We calculated the density, density of states near the Fermi level, mean nearest-neighbour distance and formation energy of 7 crystals of space group P3m1. The method was PBE. The program was the unnamed code. The results are collected in the table below.

```
crystal    density (g/cm³)  DOS within 0.2 eV of the Fermi level (states/eV per atom)  mean nearest-neighbour distance (Å)  formation energy (eV/atom)
Ga2PN                4.747                                                      0.083                               2.0891                     -0.1728
CoPtRuSi6            6.557                                                      0.361                               2.3652                     -0.3955
GaCuSe2              5.260                                                      0.193                               2.4176                     -0.4015
CoPtSi              11.678                                                      0.629                               2.3373                     -0.4378
TiAlRh               6.380                                                      0.949                               2.6323                     -0.4615
GaCuS2               4.209                                                      0.127                               2.2705                     -0.4920
PdPtSi              11.727                                                      0.284                               2.4466                     -0.6313
```

Let us start with the mean nearest-neighbour distance. TiAlRh has the largest mean nearest-neighbour distance in the table, at 2.6323 Å. Ga2PN has the smallest, at 2.0891 Å. The mean nearest-neighbour distance and the density of states near the Fermi level tend to move together. Where the mean nearest-neighbour distance is larger, the density of states near the Fermi level is usually higher too. A few crystals may not follow this. The trend has exceptions, and GaCuSe2 and CoPtSi are one example. GaCuSe2 has a larger mean nearest-neighbour distance than CoPtSi (2.4176 Å versus 2.3373 Å). Still, the density of states near the Fermi level of GaCuSe2 is lower (0.193 states/eV per atom versus 0.629 states/eV per atom).